# Work function, mean nearest-neighbour distance and density of states near the Fermi level of films that contain silicon

The work function, mean nearest-neighbour distance and density of states near the Fermi level of 8 films that contain silicon were calculated with r2SCAN. The program was the unnamed code. The results are in the table.

```
crystal             crystal structure                     film  work function (eV)  mean nearest-neighbour distance (Å)  DOS within 0.2 eV of the Fermi level (states/eV per atom)
TiTaSi2Ge2(100)                    C2                    4.2 Å                 4.3                                 2.52                                                        0.4
CoNiSi2(100)                     P2_1                   13.2 Å                 5.0                                 2.26                                                        0.3
Mo2SiGe(100)                     P2_1                   14.8 Å                 4.3                                 2.49                                                        0.6
ZrTiSi3Ge(100)                     C2                    6.6 Å                 4.1                                 2.53                                                        0.5
La2GaCo2Si(100)                     –   8 Å, Ga at the surface                 3.1                                 2.46                                                        0.8
Ca5Co6Ni4Si10(100)                  –  10 Å, Ni at the surface                 4.1                                 2.37                                                        0.6
Pt6Si3GeSn2(100)                    –   8 Å, Sn at the surface                 4.4                                 2.47                                                        0.3
SiSn2Pb(010)                   P2_1/m                    6.7 Å                 4.6                                 2.70                                                        0.4
```

Crystals with a larger work function mostly have a lower density of states near the Fermi level. Mo2SiGe(100) has a larger work function than ZrTiSi3Ge(100) (4.3 eV against 4.1 eV). Yet its density of states near the Fermi level is higher: 0.6 states/eV per atom against 0.5 states/eV per atom.